Volume per atom and density for crystals that contain nickel

The volume per atom and density given here for 10 crystals that contain nickel come from PBE calculations in Quantum ESPRESSO. The formula, not the calculation, gives the mean atomic mass.

| crystal | structure | mean atomic mass (u) | volume per atom (Å³) | density (g/cm³) |
|---|---|---|---|---|
| NiAuSi4 | P4/mmm | 61 | 15.84 | 6.43 |
| Hf4Ni7Ge6 | Im-3m | 92 | 14.57 | 10.46 |
| NiPtSi2 | P4mm | 77 | 13.34 | 9.65 |
| VNi2Sn | Heusler | 72 | 13.82 | 8.62 |
| NiCu | CsCl type | 61 | 11.36 | 8.93 |
| NiPdSi2 | Pmn2_1 | 55 | 13.71 | 6.70 |
| NiRu | P4/mmm | 80 | 12.37 | 10.72 |
| LiMgInNi | F-43m | 51 | 15.97 | 5.32 |
| MgInNi2 | I4/mmm | 64 | 14.77 | 7.21 |
| Cs2NiAuF6 | Fm-3m | 64 | 17.01 | 6.20 |

The largest volume per atom belongs to Cs2NiAuF6 (17.01 Å³), the smallest volume per atom to NiCu (11.36 Å³). As a rule, the density is lower where the volume per atom is larger. Hf4Ni7Ge6 is an exception: its volume per atom is larger than that of NiCu (14.57 Å³ against 11.36 Å³), yet its density is higher (10.46 g/cm³ against 8.93 g/cm³). Heavier atoms make Hf4Ni7Ge6 the denser crystal: its mean atomic mass is 92 u, compared with 61 u for NiCu. This more than offsets its larger volume per atom. With almost equal volume per atom, 14.57 Å³ for Hf4Ni7Ge6 and 14.77 Å³ for MgInNi2, the two differ clearly in density: 10.46 g/cm³ against 7.21 g/cm³.